## Computed mean nearest-neighbour distance and density across crystals of two elements

Here we collect 18 crystals of two elements and their mean nearest-neighbour distance and density. Every value was calculated with rVV10, using VASP.

```
crystal           mean nearest-neighbour distance (Å)  density (g/cm³)
V2O5 (P-1)                                      1.697            3.304
BP (Fmm2)                                       1.856            2.055
Nb2O5 (C2/m)                                    1.878            4.380
FeS (P4/nmm)                                    2.187            4.451
CdO (rock salt)                                 2.399            7.720
Cr3Pt (Pm-3n)                                   2.417           11.259
V3Si (Pm-3n)                                    2.428            5.727
V3Ga (Pm-3n)                                    2.471            6.680
CdS (P3_221)                                    2.561            5.310
InP (wurtzite)                                  2.587            4.527
CaSi2 (P4_332)                                  2.619            2.449
Al2Ru (I4/mmm)                                  2.620            6.057
LaSi2 (P4_332)                                  2.658            4.759
VAl (WC type)                                   2.721            4.449
ZrIr (CsCl type)                                2.890           12.661
MnI2 (C2/m)                                     2.914            5.065
MgSc (CsCl type)                                3.099            2.510
BiTe (P-3m1)                                    3.162            7.651
```

We see no clear connection between the mean nearest-neighbour distance and the density here. The mean nearest-neighbour distance ranges from 1.697 Å for V2O5 up to 3.162 Å for BiTe.